Surface energy, band gap and electron affinity of films with (010) faces that contain antimony

VASP was used to calculate surface energy, band gap and electron affinity at the r2SCAN level for 8 films with (010) faces that contain antimony, and the table reports the values obtained.

| crystal | crystal structure | film | surface energy (J/m²) | band gap (eV) | electron affinity (eV) |
|---|---|---|---|---|---|
| Al2GaInSb2P2(010) | Cm | 10.4 Å | 0.5 | 1.0 | 3.798 |
| Ga2InSb3(010) | Imm2 | 13.5 Å | 0.5 | 0.7 | 3.963 |
| AlIn2Sb2As(010) | Imm2 | 13.2 Å | 0.5 | 0.8 | 3.983 |
| Ga3In3Sb2As4(010) | Cm | 12.8 Å | 0.6 | 0.8 | 4.001 |
| In3SbP2(010) | Imm2 | 19.3 Å | 0.7 | 0.6 | 4.136 |
| In3SbAsP(010) | Cm | 6.5 Å | 0.6 | 0.7 | 4.418 |
| GaIn2Sb2As(010) | Imm2 | 6.6 Å | 0.5 | 0.2 | 4.599 |
| AlInBSb3(010) | Cm | 6.2 Å | 0.6 | 0.3 | 4.649 |

Crystals with a larger electron affinity mostly have a smaller band gap. Ga3In3Sb2As4(010) and Ga2InSb3(010) deviate from this tendency. Ga3In3Sb2As4(010) has the larger electron affinity of the two (4.001 eV against 3.963 eV), yet its band gap is larger than that of Ga2InSb3(010) (0.8 eV against 0.7 eV). Of all entries, AlInBSb3(010) has the largest electron affinity, 4.649 eV, and Al2GaInSb2P2(010) the smallest, 3.798 eV.